Elastic constant C12, elastic constant C11 and shear modulus: results for crystals of two elements

We ran rigid-ion Morse calculations in LAMMPS for 12 crystals of two elements. The table shows the resulting elastic constant C12, elastic constant C11 and shear modulus. The mean atomic mass was not computed. It is taken from each formula.

| crystal | structure | mean atomic mass (u) | C12 (GPa) | C11 (GPa) | shear modulus (GPa) |
|---|---|---|---|---|---|
| BaO | rock salt | 76.7 | 17 | 137.94 | 29.22 |
| SnO2 | fluorite | 50.2 | 41 | 616.22 | 99.45 |
| CaO | rock salt | 28.0 | 46 | 269.22 | 65.91 |
| SnO2 | Fd-3m | 50.2 | 72 | 85.96 | 14.16 |
| CoO | rock salt | 37.5 | 107 | 264.05 | 94.48 |
| MgO | zinc blende | 20.2 | 114 | 135.60 | 29.96 |
| MgO | wurtzite | 20.2 | 116 | 171.58 | 28.03 |
| ZnO | rock salt | 40.7 | 124 | 326.48 | 114.19 |
| SnO2 | Pa-3 | 50.2 | 136 | 417.81 | 129.17 |
| TiO2 | rutile | 26.6 | 160 | 347.99 | 131.65 |
| SnO2 | rutile | 50.2 | 188 | 302.15 | 116.68 |
| GeO2 | Pa-3 | 34.9 | 214 | 461.65 | 121.74 |

In elastic constant C12, BaO sits at the bottom with 17 GPa. GeO2 sits at the top with 214 GPa. Where the elastic constant C12 is higher, the shear modulus is usually higher too. MgO (wurtzite) is an exception. Its elastic constant C12 is higher than that of SnO2 (fluorite) (116 GPa against 41 GPa), but its shear modulus is lower (28.03 GPa against 99.45 GPa).